**Point defects in crystals that contain silicon: maximum atomic spin moment and gap between filled and empty levels**

The table holds calculated maximum atomic spin moment and gap between filled and empty levels for 10 point defects in crystals that contain silicon. All runs used PBEsol in VASP.

```
crystal  crystal structure                                     defect  max. spin moment of an atom (μB)  gap between filled and empty levels (eV)
Si2CO6                  C2               Si vacancy, cell of 35 atoms                             0.743                                      0.07
TiSiO4                  C2                                    4.17% N                             0.523                                      0.40
Mg2SiO4              P-3m1                                    3.12% N                             0.508                                      0.75
TiSiN2O                 Cc                                     25% Cl                             0.440                                      0.21
Al2SiO5               Pnma                 Sn-doped, cell of 32 atoms                             0.304                                      0.23
Ge2SiN4                 Pm  N vacancy (site 2 of 8), cell of 41 atoms                             0.264                                      0.41
Si3CO8                  C2                 In-doped, cell of 48 atoms                             0.215                                      0.02
SiC                 P6_3mc                 Ag-doped, cell of 32 atoms                             0.170                                      0.00
HfSiC2                P3m1                 Sb-doped, cell of 32 atoms                             0.104                                      0.00
TiSiC2                P3m1                                   11.1% Bi                             0.103                                      0.00
```

I find the largest maximum atomic spin moment for the Si vacancy in Si2CO6 (0.743 μB) and the smallest for TiSiC2 with 11.1% Bi (0.103 μB). The gap between filled and empty levels and the maximum atomic spin moment tend to rise together in this table. I note an exception in the N vacancy in Ge2SiN4 and the Si vacancy in Si2CO6. The gap between filled and empty levels is 0.41 eV for the N vacancy in Ge2SiN4 and 0.07 eV for the Si vacancy in Si2CO6, and the maximum atomic spin moment is 0.264 μB and 0.743 μB, so the maximum atomic spin moment of the N vacancy in Ge2SiN4 is smaller. The 6 crystals that contain oxygen have a mean maximum atomic spin moment of 0.456 μB. The others average 0.160 μB.